Crystals that contain nitrogen, calculated formation energy, volume per atom and density

We ran MACE-MPA-0 calculations in MACE for 11 crystals that contain nitrogen. The table shows the resulting formation energy, volume per atom and density.

```
crystal            formation energy (eV/atom)  volume per atom (Å³)  density (g/cm³)
TiSiN2O (Cm)                            −1.77                  13.2            3.018
Al2GaBP3N (Amm2)                        −0.44                  15.8            3.177
Y6AlGaN8 (P3m1)                         −1.36                  16.0            4.817
Ga4P3N (Pm-3m)                           0.14                  15.0            5.326
Y2InN3 (P-3m1)                          −1.06                  14.2            6.511
TiNb2CN2 (I4mm)                         −1.10                  10.6            7.114
LuY2N3 (Immm)                           −1.79                  14.4            7.598
Zr2Nb4C3N3 (P3m1)                       −0.93                  11.5            7.599
Zr3HfC2N2 (Pmm2)                        −1.38                  12.5            8.345
HfTi2N3 (P-3m1)                         −1.78                  10.3            8.478
ZrHf2WN4 (P3m1)                         −1.35                  11.4           12.513
```

The density and the volume per atom tend to move in opposite directions. Ga4P3N and TiSiN2O go against this tendency. Ga4P3N has the higher density (5.326 g/cm³ against 3.018 g/cm³), but its volume per atom is larger (15.0 Å³ against 13.2 Å³). Density is the mean atomic mass divided by the volume per atom. For Ga4P3N, the volume per atom is larger than for TiSiN2O. But the mean atomic mass is also larger: 48.2 u against 24.0 u. That difference in mass is why Ga4P3N ends up denser.

These results say nothing about whether each crystal can actually be made. Some are known only from calculations.